Crystals of four elements, calculated mean nearest-neighbour distances

I calculated the mean nearest-neighbour distances for 10 crystals of four elements with PBE, using the unnamed plane-wave code, and list the results below. I did not calculate the mean atomic mass. It follows from the chemical formula.

| crystal | mean atomic mass (u) | mean nearest-neighbour distance (Å) |
|---|---|---|
| ZrHfSi2O8 (Pm) | 37.8 | 1.7465 |
| NbCr2CN2 (P3m1) | 39.5 | 2.0730 |
| BaCaMn2O6 (P4/mmm) | 38.3 | 2.0793 |
| Si2Ge2SnC (P3m1) | 55.4 | 2.2964 |
| CoNiRu2Si8 (R3m) | 45.4 | 2.3660 |
| TiCoRu3Si10 (R3m) | 46.1 | 2.4099 |
| Al4SbAs2P (R3m) | 51.3 | 2.4725 |
| TiNbAl2Co4 (R-3m) | 53.8 | 2.5358 |
| AuPt3Sn2Bi2 (P3m1) | 179.7 | 2.7889 |
| K2NaAlAs2 (Ibam) | 46.3 | 2.8915 |

On the whole, the mean atomic mass rises with the mean nearest-neighbour distance, though not for every pair. K2NaAlAs2 goes against this. Its mean nearest-neighbour distance is larger than that of Si2Ge2SnC (2.8915 Å against 2.2964 Å), yet its mean atomic mass is lower (46.3 u against 55.4 u).